## Band gaps in crystals that contain oxygen, calculated values

Values of band gaps for 8 crystals that contain oxygen. They were calculated in VASP with r2SCAN. Geometries were not relaxed here. They were taken from a relaxation with PBEsol. Mean atomic mass does not depend on the calculations. The formula fixes it.

```
crystal    structure  mean atomic mass (u)  band gap (eV)
Ba2TaSnO6      Fm-3m                  67.0           0.00
BeSiCO            Pm                  16.3           0.49
TiGe3O8         C2/m                  32.8           2.24
Y2TaNbO8       P-4m2                  48.3           2.36
LiInO2      I4_1/amd                  38.4           2.57
La2MgGeO6     P4/mmm                  47.1           3.57
KAlMo2O8       P-3m1                  32.2           4.32
ZrZnO3           R3c                  40.9           4.41
```

ZrZnO3 has the largest band gap in the table, 4.41 eV. Ba2TaSnO6 has the smallest band gap, 0.00 eV. The mean atomic mass does not follow the band gap in any clear way in these data.